This table holds 9 crystals of space group P-6. For each one it gives the mean nearest-neighbour distance and phonon-limited resistivity at 300 K, as calculated with r2SCAN in the unnamed plane-wave code.

```
crystal,mean nearest-neighbour distance (Å),resistivity from phonons at 300 K (μΩ cm)
TaNbN2,2.09,16
TaWMoP3,2.47,21
TaNbVN3,2.06,22
TiTaVN3,2.01,33
TaReMoP3,2.46,41
HfTaVN3,2.10,53
ZrTaVN3,2.11,56
TaMoN2,2.06,78
TaMoC2,2.11,85
```

In this table, the mean nearest-neighbour distance and the phonon-limited resistivity at 300 K show no clear relation. Compare HfTaVN3 with TaMoC2. Their mean nearest-neighbour distance is close, 2.10 Å and 2.11 Å. But the phonon-limited resistivity at 300 K is 53 μΩ cm for HfTaVN3 and 85 μΩ cm for TaMoC2.

The mean nearest-neighbour distance ranges from 2.01 Å for TiTaVN3 to 2.47 Å for TaWMoP3. In the series TiTaVN3 2.01 Å, ZrTaVN3 2.11 Å, HfTaVN3 2.10 Å, one element moves down its group. The mean nearest-neighbour distance does not change in one direction.